Listed below are 9 crystals that contain selenium with their mean nearest-neighbour distance and formation energy, as obtained from PET-OMat-S calculations in UPET. The column for the mean atomic mass is derived from the chemical formula of each crystal.

```
crystal              mean nearest-neighbour distance (Å)  formation energy (eV/atom)  mean atomic mass (u)
Hg7Te5Se2 (R3m)                                   2.8093                      -0.161                157.15
Cd2Hg2SeS3 (Amm2)                                 2.5965                      -0.383                100.14
GaAgSeS (Cc)                                      2.4116                      -0.482                 72.16
Cd2PbSe2S (Imm2)                                  2.6633                      -0.533                103.67
Ta3Se4 (C2/m)                                     2.6129                      -0.647                122.68
Zn4SeS3 (Pm)                                      2.3720                      -0.783                 54.58
MgZnSe2 (Pmc2_1)                                  2.5124                      -0.971                 61.91
RbSr3AsSe2 (P4/mmm)                               3.1023                      -1.292                 83.03
Sc2ZnSe4 (spinel)                                 2.5585                      -1.401                 67.31
```

The mean nearest-neighbour distance ranges from 2.3720 Å for Zn4SeS3 to 3.1023 Å for RbSr3AsSe2. For most crystals in the table, a higher mean atomic mass is accompanied by a larger mean nearest-neighbour distance. Against this tendency, the mean nearest-neighbour distance of Ta3Se4 (2.6129 Å) is smaller than that of RbSr3AsSe2 (3.1023 Å), even though the mean atomic mass of Ta3Se4 (122.68 u) is higher than that of RbSr3AsSe2 (83.03 u).